Calculations with PBE+D3, carried out in GPAW, yielded the minimum direct gap and effective electron mass of the 7 crystals that contain aluminium shown in the table. The crystal structures had previously been relaxed with PBEsol. Unlike the other columns, the mean atomic mass is derived directly from the formula rather than calculated.

```
crystal            minimum direct gap (eV)  mean atomic mass (u)  electron mass (mₑ)
AlGa2InO6 (R3)                         2.9                  37.7                0.25
Al3AsP2 (P3m1)                         2.4                  36.3                0.33
Al2AsP (R3m)                           2.3                  40.0                0.31
AlGa2As2P (I-4m2)                      1.4                  57.9                0.09
Al4Ga4AsP7 (P3m1)                      1.3                  42.4                0.32
AlGaIn2As3P (Cm)                       0.6                  72.8                0.05
AlGaIn2S6 (P-6m2)                      0.4                  51.9                0.09
```

The minimum direct gap ranges from 0.4 eV for AlGaIn2S6 to 2.9 eV for AlGa2InO6. Crystals with a higher mean atomic mass tend to have a smaller minimum direct gap. One departure is seen for AlGa2InO6, whose mean atomic mass of 37.7 u is higher than the 36.3 u of Al3AsP2, while its minimum direct gap of 2.9 eV is larger than the 2.4 eV of Al3AsP2.